# Outward shift of the neighbours and maximum gap near the Fermi level, computed for point defects in crystals that contain magnesium

Listed here are 11 point defects in crystals that contain magnesium with their outward shift of the neighbours and maximum gap near the Fermi level. The values come from calculations with r2SCAN, run in the unnamed plane-wave code.

| crystal | crystal structure | defect | mean outward shift of neighbours (Å) | max. gap near the Fermi level (eV) |
|---|---|---|---|---|
| MgS | P3m1 | S-on-Mg antisite (site 7 of 8), cell of 64 atoms | 0.096 | 1.189 |
| KMgF3 | cubic perovskite | K vacancy, cell of 39 atoms | 0.071 | 8.278 |
| Mg3Zn2O5 | R-3m | Zn-on-Mg antisite (site 1 of 2), cell of 40 atoms | 0.023 | 3.165 |
| MgGa2O4 | Imma | Ga-on-Mg antisite, cell of 28 atoms | −0.055 | 3.216 |
| MgCdSeS | P3m1 | S-on-Se antisite, cell of 36 atoms | −0.086 | 1.997 |
| MgCd5Se6 | P3m1 | Cd vacancy (site 4 of 5), cell of 47 atoms | −0.161 | 1.327 |
| MgZn7O8 | Pm | O vacancy (site 4 of 8), cell of 31 atoms | −0.169 | 1.577 |
| MgZn4O5 | I-4 | O vacancy (next to 4 Zn), cell of 39 atoms | −0.212 | 2.156 |
| MgZn2Te3 | Cm | Mg vacancy (site 1 of 2), cell of 35 atoms | −0.218 | 1.754 |
| Mg2Cd3Se4S | Imm2 | Se vacancy (next to 3 Cd and 1 Mg), cell of 29 atoms | −0.325 | 2.065 |
| La4MgS6O | P6_3mc | Mg-on-La antisite (10-fold site), cell of 24 atoms | −0.333 | 2.975 |

In this set, the outward shift of the neighbours does not follow the maximum gap near the Fermi level in any recognizable way. Of the crystals listed, the S-on-Mg antisite in MgS has the largest outward shift of the neighbours, 0.096 Å, and the Mg-on-La antisite in La4MgS6O the smallest, −0.333 Å.